We ran PBE calculations in GPAW 26.7.0 on 6 crystals of space group P3, and the table shows the resulting band gaps. Before these calculations, all structures were relaxed with r2SCAN. The mean atomic mass is included for reference and is fixed by the formula, not by any calculation.

| crystal | mean atomic mass (u) | band gap (eV) |
|---|---|---|
| Si3CO8 | 19 | 6.3 |
| Ba2SrSi6N2O12 | 33 | 4.8 |
| TiSi3O8 | 22 | 4.1 |
| Si3SnO8 | 28 | 3.6 |
| Zn6Te4SeS | 84 | 0.8 |
| Cd6Te4SeS | 108 | 0.4 |

On the whole, the band gap runs against the mean atomic mass: where the mean atomic mass is higher, the band gap tends to be smaller. The tendency does not hold for Ba2SrSi6N2O12 and TiSi3O8. Although the mean atomic mass of Ba2SrSi6N2O12 is higher (33 u against 22 u), its band gap is larger than that of TiSi3O8 (4.8 eV against 4.1 eV). Looking at the band gap, the values span from 0.4 eV for Cd6Te4SeS to 6.3 eV for Si3CO8.